Calculations with SevenNet-l3i5 in SevenNet provide the mean nearest-neighbour distance and density of 13 crystals of four elements, which are given in the table below. The mean atomic mass follows from the formula and is therefore not a calculated result.

| crystal | mean atomic mass (u) | mean nearest-neighbour distance (Å) | density (g/cm³) |
|---|---|---|---|
| SiGe2PbO8 (P3) | 42.4 | 1.72 | 3.59 |
| AlTlSeS (R3m) | 85.6 | 2.68 | 6.22 |
| Ti2TaNb2N5 (C2/m) | 53.3 | 2.14 | 8.50 |
| LaFeSO2 (P4/mmm) | 51.8 | 2.24 | 5.83 |
| Sr2NbFeO6 (P4/mmm) | 42.0 | 2.14 | 5.29 |
| SrLi2Ta2O7 (I4/mmm) | 47.9 | 2.05 | 6.49 |
| Ta3Co3Si2Ge (P-6) | 94.3 | 2.45 | 11.41 |
| ZrHf2TiO8 (I-4) | 52.0 | 1.98 | 7.72 |
| SrAl2PbO6 (R32) | 44.5 | 2.01 | 6.68 |
| HfSiGeS6 (P2) | 52.4 | 2.21 | 2.60 |
| Sr4CdHgGe2 (R-3m) | 101.1 | 3.38 | 5.51 |
| Al2GaInP4 (P3m1) | 45.3 | 2.41 | 3.40 |
| TiVW2O10 (Pmm2) | 44.7 | 1.90 | 6.05 |

Of the crystals listed, Sr4CdHgGe2 has the largest mean nearest-neighbour distance, 3.38 Å, and SiGe2PbO8 the smallest, 1.72 Å. On the whole, the crystals with the higher mean atomic mass are also those with the larger mean nearest-neighbour distance. Not every pair follows this pattern. For Ti2TaNb2N5 the mean atomic mass is 53.3 u and for Al2GaInP4 it is 45.3 u, so Ti2TaNb2N5 has the higher mean atomic mass, yet the mean nearest-neighbour distance of Ti2TaNb2N5, 2.14 Å, is smaller than the 2.41 Å of Al2GaInP4. Another case that does not follow the tendency concerns ZrHf2TiO8 and Sr2NbFeO6. ZrHf2TiO8 has the higher mean atomic mass of the two (52.0 u compared with 42.0 u), whereas its mean nearest-neighbour distance is smaller, at 1.98 Å compared with 2.14 Å for Sr2NbFeO6.